Elastic constant C13 and mean nearest-neighbour distance of crystals of space group R3 that contain nitrogen

The table lists the elastic constant C13 and mean nearest-neighbour distance of 10 crystals of space group R3 that contain nitrogen, calculated with PET-OMat-S in UPET.

| crystal | C13 (GPa) | mean nearest-neighbour distance (Å) |
|---|---|---|
| B6PN5 | 43 | 1.616 |
| Ti3Si3N8 | 166 | 1.792 |
| Si3Sn3N8 | 113 | 1.816 |
| Al5GaN6 | 88 | 1.906 |
| ScAl5N6 | 106 | 1.916 |
| ScAlGa3InN6 | 93 | 1.967 |
| Sc2Ga3InN6 | 94 | 2.010 |
| Hf3Sn3N8 | 91 | 2.057 |
| Cr2W3MoN6 | 217 | 2.119 |
| In8AsN7 | 73 | 2.206 |

The largest mean nearest-neighbour distance belongs to In8AsN7 (2.206 Å), the smallest to B6PN5 (1.616 Å). Sorting by elastic constant C13 gives no clear order in mean nearest-neighbour distance.

Whether every crystal here can be made is not shown by such calculations, and some exist only on paper.